Table of shear modulus and elastic constant C13 for crystals of space group P3m1

Here you find 9 crystals of space group P3m1 with their shear modulus and elastic constant C13, each calculated with r2SCAN in the unnamed plane-wave code.

```
crystal    shear modulus (GPa)  C13 (GPa)
Ge11Pb                    43.8      23.40
Al2InAs2P                 40.6      37.62
Y3Sc2InP6                 54.0      57.74
Al2RhIr                   70.1      92.02
HfSiC2                    57.2     103.01
VSiC2                    106.5     129.22
TiWC                     131.4     131.06
ZrWC                     105.6     132.86
HfWC                     129.3     136.94
```

The shear modulus ranges from 40.6 GPa for Al2InAs2P up to 131.4 GPa for TiWC. Sort the table by shear modulus, and the elastic constant C13 mostly increases along with it. Ge11Pb does not fit this tendency: its shear modulus is higher than that of Al2InAs2P (43.8 GPa against 40.6 GPa), yet its elastic constant C13 is lower, 23.40 GPa against 37.62 GPa. Take the series TiWC 131.4 GPa, ZrWC 105.6 GPa, HfWC 129.3 GPa: one element moves down its group, and the shear modulus shows no uniform rise or fall.